**Ionisation energy, surface energy and band gap of films with (11-20) faces that contain sulfur**

The table below lists the ionisation energy, surface energy and band gap of 12 films with (11-20) faces that contain sulfur, as calculated with r2SCAN in GPAW.

```
crystal           crystal structure    film  ionisation energy (eV)  surface energy (J/m²)  band gap (eV)
Zn2BeSeS2(11-20)               P3m1   3.7 Å                    6.52                    0.3            3.8
CdZnS2(11-20)                  P3m1   7.9 Å                    6.38                    0.4            2.6
Mg3Se2S(11-20)                 P3m1   4.1 Å                    6.36                    0.5            3.4
MgZnSeS(11-20)                  R3m   8.0 Å                    6.31                    0.5            3.1
Cd2SeS(11-20)                  P3m1   8.4 Å                    6.24                    0.4            2.1
CdHgSeS(11-20)                  R3m   6.5 Å                    5.79                    0.3            1.5
LiCuS(11-20)               P6_3/mmc   9.7 Å                    5.65                    0.6            2.5
MgS2(11-20)                    R-3m   7.9 Å                    5.41                    0.7            1.5
CdPbSeS(11-20)                  R3m   8.1 Å                    5.01                    0.3            1.9
YTlS2(11-20)                   R-3m   5.9 Å                    4.39                    0.8            1.2
KBiS2(11-20)                   R-3m   6.1 Å                    4.32                    0.6            1.0
NaS(11-20)                 P6_3/mmc  11.2 Å                    4.31                    0.5            1.6
```

Of all entries, the band gap is largest for Zn2BeSeS2(11-20) and smallest for KBiS2(11-20), the values being 3.8 eV and 1.0 eV respectively. Taken as a whole, the data suggest that a larger band gap is usually accompanied by a higher ionisation energy. CdPbSeS(11-20) and CdHgSeS(11-20) illustrate that the relation is not strict: CdPbSeS(11-20) has the larger band gap of the two (1.9 eV against 1.5 eV), yet the lower ionisation energy (5.01 eV against 5.79 eV).